### Table of maximum atomic spin moments for crystals that contain palladium

The maximum atomic spin moments given here for 7 crystals that contain palladium are calculated values, obtained with PBE in FLEUR MaX-R8.1. The structures used had been relaxed beforehand with PBEsol. The mean atomic mass follows from the composition and is therefore not a calculated result.

```json
[
  {"crystal": "Ni3Pd (Cmmm)", "max. spin moment of an atom (μB)": 0.764, "mean atomic mass (u)": 70.62},
  {"crystal": "VNi2Pd3Si2Ge (Pm)", "max. spin moment of an atom (μB)": 0.970, "mean atomic mass (u)": 68.49},
  {"crystal": "Co3Ni3Pd (R3)", "max. spin moment of an atom (μB)": 1.761, "mean atomic mass (u)": 65.61},
  {"crystal": "Cr2PdRu (P4/mmm)", "max. spin moment of an atom (μB)": 2.452, "mean atomic mass (u)": 77.87},
  {"crystal": "Fe2CoPd5 (P4/mmm)", "max. spin moment of an atom (μB)": 3.142, "mean atomic mass (u)": 87.84},
  {"crystal": "MnFePdPt (P4mm)", "max. spin moment of an atom (μB)": 3.526, "mean atomic mass (u)": 103.07},
  {"crystal": "LaGdPd4 (F-43m)", "max. spin moment of an atom (μB)": 6.904, "mean atomic mass (u)": 120.31}
]
```

A larger maximum atomic spin moment is in general accompanied by a higher mean atomic mass. The tendency is not followed by Co3Ni3Pd and Ni3Pd. Although the maximum atomic spin moment of Co3Ni3Pd is larger (1.761 μB against 0.764 μB), its mean atomic mass is lower than that of Ni3Pd (65.61 u against 70.62 u). With 6.904 μB, the maximum atomic spin moment of LaGdPd4 is the largest in the table. That of Ni3Pd, 0.764 μB, is the smallest.